Distance to the site's neighbours, substitution energy and change in volume per atom of point defects in crystals that contain silicon

Below are 6 point defects in crystals that contain silicon. Their distance to the site's neighbours, substitution energy and change in volume per atom come from calculations with MACE-MPA-0 in MACE 0.3.16.

| crystal | crystal structure | defect | mean distance to neighbours (Å) | substitution energy (eV) | change in volume (%) |
|---|---|---|---|---|---|
| SmMn2Si2 | I4/mmm | Ge-doped, cell of 25 atoms | 2.48 | 0.34 | 0.787 |
| Si3Ge3N8 | P3 | Sn-doped, cell of 28 atoms | 2.02 | 1.11 | 2.523 |
| TaSiC2 | P3m1 | Sc-doped, cell of 48 atoms | 2.20 | -0.49 | 0.616 |
| WSi2 | I4/mmm | Mo-doped, −0.5% biaxial strain in the (001) plane, cell of 27 atoms | 2.61 | -0.43 | 0.045 |
| Si3N4 | I-43d | O-doped, cell of 28 atoms | 1.84 | -1.92 | 0.418 |
| IrRuSi2 | P4/mmm | In-doped, cell of 32 atoms | 2.85 | 3.66 | 2.406 |

There is a trend in the table. Crystals with a larger change in volume per atom tend to have a higher substitution energy. Sn-doped Si3Ge3N8 does not fit the trend when compared with In-doped IrRuSi2. It has the larger change in volume per atom of the two (2.523 % and 2.406 %). However, its substitution energy is lower (1.11 eV and 3.66 eV). The largest change in volume per atom belongs to Sn-doped Si3Ge3N8, with 2.523 %. The smallest change in volume per atom belongs to Mo-doped WSi2, with 0.045 %.

All defects here are neutral. The energies assume that atoms are exchanged with the pure elements.